I calculated band gap and effective hole mass for 6 crystals of four elements with r2SCAN+rVV10, using VASP. The results are collected in the table below. For the structures, I used those obtained earlier by relaxation with rev-vdW-DF2. The mean atomic mass is given by the formula and was not part of the calculations.

```
crystal     structure  band gap (eV)  mean atomic mass (u)  hole mass (mₑ)
GeSb2Te2S2        R3m            0.5                    91           0.238
GaB3As2N2        Pmm2            0.5                    35           0.329
BePb4Se4S        I4mm            0.6                   119           0.406
Ge2SbSe2I3       Cmcm            0.7                   101           1.362
YbGePI            R3m            1.0                   101           0.533
TaAlPb2O6      P4/mmm            1.8                    72           0.506
```

In most cases I see a larger band gap go along with a larger effective hole mass. This does not hold for Ge2SbSe2I3 and TaAlPb2O6. Although Ge2SbSe2I3 has the larger effective hole mass (1.362 mₑ against 0.506 mₑ), its band gap of 0.7 eV is smaller than that of TaAlPb2O6, 1.8 eV.